### Young's modulus, bulk modulus, Poisson's ratio and formation energy of crystals of space group C2/m

We calculated the Young's modulus, bulk modulus, Poisson's ratio and formation energy of 12 crystals of space group C2/m at the SevenNet-0 level with SevenNet 0.13.0. The values are listed in the table below.

```
crystal     Young's modulus (GPa)  bulk modulus (GPa)  Poisson's ratio  formation energy (eV/atom)
Sn2Te2SeS                   21.44                  21            0.333                      -0.248
Li7InO4                     26.83                  41            0.390                      -1.429
MnBiS2Cl                    42.44                  35            0.297                      -0.663
Al5NiCu4                    82.42                 109            0.374                      -0.317
Sr4IrRuO8                  108.07                 117            0.346                      -2.037
La2AlGaO6                  138.40                 165            0.360                      -3.024
La2LuAlO6                  146.95                 155            0.342                      -3.426
Al2In2SiO8                 162.08                 146            0.315                      -2.254
TaVSi4                     171.94                 183            0.343                      -0.385
Mn2NiIr                    200.64                 343            0.403                      -0.009
Si2GePbO8                  260.04                 228            0.310                      -1.803
HfSi2GeO8                  336.84                 245            0.271                      -2.514
```

Crystals with a higher bulk modulus generally also have a higher Young's modulus, although the trend is not without exceptions. La2AlGaO6 and Al2In2SiO8 depart from this trend: La2AlGaO6 has the higher bulk modulus (165 GPa against 146 GPa), yet its Young's modulus is lower (138.40 GPa against 162.08 GPa).